### Calculated effective electron mass and band gap for crystals with the rock-salt structure

The table below lists the effective electron mass and band gap of 7 crystals with the rock-salt structure, which I calculated with GLLB-SC in GPAW. I used structures that had been relaxed beforehand with r2SCAN.

```
crystal,electron mass (mₑ),band gap (eV)
MgO,0.415,8.398
CsF,0.444,10.490
MgS,0.389,5.387
LiBr,0.371,8.416
NaBr,0.370,7.884
MgSe,0.329,3.942
PbS,0.197,1.153
```

There was a general tendency for a larger effective electron mass to go with a larger band gap. MgO and LiBr did not fit this. The effective electron mass of MgO was larger (0.415 mₑ against 0.371 mₑ), but its band gap was smaller, 8.398 eV against 8.416 eV.